**Table of density of states near the Fermi level and volume per atom for crystals that contain vanadium**

8 crystals that contain vanadium listed. Their density of states near the Fermi level and volume per atom were calculated with PBEsol, run in the unnamed plane-wave code.

```
crystal   structure  DOS within 0.2 eV of the Fermi level (states/eV per atom)  volume per atom (Å³)
Nb5V4W       P4/mmm                                                      1.584                15.552
VP         P6_3/mmc                                                      0.980                13.331
VMn2Sn      Heusler                                                      0.627                13.100
TaVC2           R3m                                                      0.545                12.399
V3Al2WC2       P3m1                                                      0.535                12.057
Zr2VCN2        P3m1                                                      0.394                10.893
VWCO            R3m                                                      0.521                10.226
VCoB2         I-4m2                                                      0.496                 8.230
```

Most crystals here follow one pattern. The higher the density of states near the Fermi level, the larger the volume per atom. A few break it. Compare VWCO and Zr2VCN2. VWCO has the higher density of states near the Fermi level, 0.521 states/eV per atom against 0.394 states/eV per atom. But its volume per atom is smaller, 10.226 Å³ against 10.893 Å³. The volume per atom of Nb5V4W is the largest here, 15.552 Å³. That of VCoB2 is the smallest, 8.230 Å³.